# Computed work function, density of states near the Fermi level and mean nearest-neighbour distance of sheets that contain tantalum

We run GPAW 26.7.0 with PBE on 15 sheets that contain tantalum and report their calculated work function, density of states near the Fermi level and mean nearest-neighbour distance in the table.

| crystal | work function (eV) | DOS within 0.2 eV of the Fermi level (states/eV per atom) | mean nearest-neighbour distance (Å) |
|---|---|---|---|
| TaSnTe4 | 4.9 | 0.3 | 2.83 |
| Ta4TeSe | 3.8 | 0.7 | 2.82 |
| ZrTaMoTe6 | 4.6 | 0.6 | 2.79 |
| TaNb2Te6 | 4.7 | 0.7 | 2.79 |
| ZrTaMoSe6 | 5.0 | 0.5 | 2.61 |
| TaSnSe3S | 5.3 | 0.4 | 2.56 |
| Ta3Se5S | 5.5 | 0.8 | 2.55 |
| ZrTaMoS6 | 5.5 | 0.5 | 2.48 |
| TaMoSe2S2 | 5.1 | 0.5 | 2.48 |
| ZrTiTaS6 | 5.4 | 0.4 | 2.47 |
| TaFeSe4 | 4.7 | 0.3 | 2.46 |
| Ta2PdSe2S4 | 5.5 | 0.1 | 2.45 |
| Ta2CS2 | 5.4 | 0.3 | 2.34 |
| TaO2 | 6.8 | 0.9 | 2.09 |
| TaNb2O6 | 5.3 | 0.2 | 2.01 |

Where the work function is larger, the mean nearest-neighbour distance is usually smaller. TaSnSe3S and TaFeSe4 run against this tendency: TaSnSe3S has the larger work function of the two (5.3 eV against 4.7 eV), yet its mean nearest-neighbour distance, 2.56 Å, is larger than that of TaFeSe4, 2.46 Å. The work function reaches its maximum for TaO2 (6.8 eV) and its minimum for Ta4TeSe (3.8 eV). The mean work function reaches 4.5 eV among the 4 crystals that contain tellurium and 5.4 eV among the rest.